### Density and formation energy of selected crystals of space group P6_3/mcm

Using PBEsol within GPAW 26.7.0, we calculated the density and formation energy of 13 crystals of space group P6_3/mcm. The results are collected in the table.

| crystal | density (g/cm³) | formation energy (eV/atom) |
|---|---|---|
| Mo5Ge3 | 9.66 | -0.086 |
| Ti2Nb3Si3 | 6.22 | -0.735 |
| Ti5Ge3 | 6.05 | -0.767 |
| Y5Ge3 | 5.66 | -0.886 |
| Zr5Bi4 | 10.34 | -0.431 |
| Zr3Mo2Si3 | 6.86 | -0.786 |
| Zr5GaSn3 | 7.85 | -0.753 |
| Hf3Ti2Si3 | 8.91 | -0.888 |
| Zr5ZnPb3 | 9.91 | -0.435 |
| Zr5CdPb3 | 10.01 | -0.362 |
| Zr3Ti2Si3 | 5.52 | -0.922 |
| Ta5Ge3 | 14.18 | -0.342 |
| Hf3W2Si3 | 12.55 | -0.669 |

With some exceptions, the crystals with a higher formation energy also show a higher density. This tendency is not without exceptions. Although Mo5Ge3 has the higher formation energy (-0.086 eV/atom against -0.669 eV/atom for Hf3W2Si3), its density of 9.66 g/cm³ is lower than that of Hf3W2Si3, 12.55 g/cm³. Separating the 4 crystals that contain titanium from the rest gives mean formation energy values of -0.828 eV/atom and -0.528 eV/atom, respectively.